We ran WC calculations in GPAW 26.7.0 on 13 crystals that contain magnesium, and what you see in the table are the resulting band gaps. Before these calculations, the crystal structures had already been relaxed with r2SCAN. The mean atomic mass is set by the formula alone, and the calculations don't enter into it.

```
crystal	band gap (eV)	mean atomic mass (u)
MgB2H8 (P4_2nm)	5.28	5
MgBrF (P6_3/mmc)	3.92	41
MgHfIn2O6 (P-3m1)	1.43	53
Mg3Zn2CdTe6 (Cm)	1.43	90
MgSiP2 (I-42d)	1.27	29
CaMg2Bi2 (P-3m1)	0.57	101
SrMg2Bi2 (P-3m1)	0.53	111
BaMg2Bi2 (P-3m1)	0.51	121
Mg2Hg2Te3S (Pmm2)	0.39	108
Mg2CuCl2O2 (I4/mmm)	0.00	31
MgSiN2 (P-6m2)	0.00	20
MgAlPt2 (P2_1)	0.00	110
Mg2Cu (Fddd)	0.00	37
```

In the series CaMg2Bi2 0.57 eV, SrMg2Bi2 0.53 eV, BaMg2Bi2 0.51 eV, one element is swapped for the next one down its group, and the band gap decreases at each step. So here the mean atomic mass doesn't follow the band gap in any obvious way.